# Summary: cohesive energies of crystals of two elements

For 6 crystals of two elements I computed the cohesive energies with AFQMC in the unnamed code with VASP 6.6.1. The table gives the results. The crystal structures had been relaxed with HSE06+D3 before these calculations. I list the mean atomic mass for reference. It comes from the formula, not from the calculations.

| crystal | structure | mean atomic mass (u) | cohesive energy (eV/atom) |
|---|---|---|---|
| SiSe2 | CdI2 type | 62 | 3.731 |
| CS2 | P4_2/mnm | 25 | 4.179 |
| SiS2 | CdI2 type | 31 | 4.268 |
| CO2 | rutile | 15 | 5.692 |
| CO2 | Cmce | 15 | 5.693 |
| CO2 | P4_2/mnm | 15 | 5.697 |

CO2 (P4_2/mnm) has the highest cohesive energy in the table (5.697 eV/atom), and SiSe2 has the lowest cohesive energy (3.731 eV/atom). As a tendency, the crystals whose mean atomic mass is higher have a lower cohesive energy.

An exception to this tendency: SiS2 has a mean atomic mass of 31 u, above the 25 u of CS2, but its cohesive energy (4.268 eV/atom) is higher than that of CS2 (4.179 eV/atom). The 3 crystals that contain oxygen have a mean cohesive energy of 5.694 eV/atom, the others one of 4.059 eV/atom.